**Computed distance to the site's neighbours and density of states near the Fermi level for point defects in crystals that contain antimony**

Calculated with PBE in VASP, the distance to the site's neighbours and density of states near the Fermi level of 15 point defects in crystals that contain antimony are summarized in the following table.

| crystal | crystal structure | defect | mean distance to neighbours (Å) | DOS within 0.4 eV of the Fermi level (states/eV per atom) |
|---|---|---|---|---|
| Ga4Sb3As | R3m | 6.25% Si | 2.6549 | 0.10 |
| GaBSb2 | R3m | 7.14% Ge | 2.3268 | 0.11 |
| AlBSb2 | R3m | Ge-doped, cell of 28 atoms | 2.7820 | 0.13 |
| AlIn2Sb2As | P3m1 | Zn-doped, cell of 24 atoms | 2.6096 | 0.15 |
| GaInSbAs | P3m1 | 25% Sn | 2.7484 | 0.19 |
| Cu2Sb | P4/nmm | Ge-doped, cell of 24 atoms | 2.6903 | 0.31 |
| SrCu2Sb2 | Cmme | Pd-doped, cell of 30 atoms | 2.7235 | 0.31 |
| MgAgSb | P4/nmm | Bi-doped, cell of 24 atoms | 3.1163 | 0.32 |
| Ag3Sb | Pmm2 | 8.33% Cd | 3.0895 | 0.32 |
| Cu4SbAs | P4mm | Ga-doped, cell of 24 atoms | 2.6776 | 0.33 |
| InAlSb2 | Pmm2 | Zn-doped, cell of 32 atoms | 3.0388 | 0.38 |
| AlInSbAs | R3m | 25% Se | 2.8509 | 0.42 |
| BaPd2BiSb | Pmm2 | 25% Au | 2.8490 | 0.46 |
| Hf2CuSb3 | P-4m2 | Pb-doped, cell of 24 atoms | 3.0076 | 0.49 |
| Ta3Sb | Pm-3n | Ge-doped, cell of 32 atoms | 2.9108 | 0.52 |

A higher density of states near the Fermi level is, for most entries, accompanied by a larger distance to the site's neighbours. One departure from this trend involves BaPd2BiSb with 25% Au and Bi-doped MgAgSb: although the density of states near the Fermi level of BaPd2BiSb with 25% Au is higher (0.46 states/eV per atom versus 0.32 states/eV per atom), its distance to the site's neighbours, 2.8490 Å, is smaller than that of Bi-doped MgAgSb, 3.1163 Å. The 3 crystals that contain gallium have a mean distance to the site's neighbours of 2.5767 Å, compared with 2.8622 Å for the rest.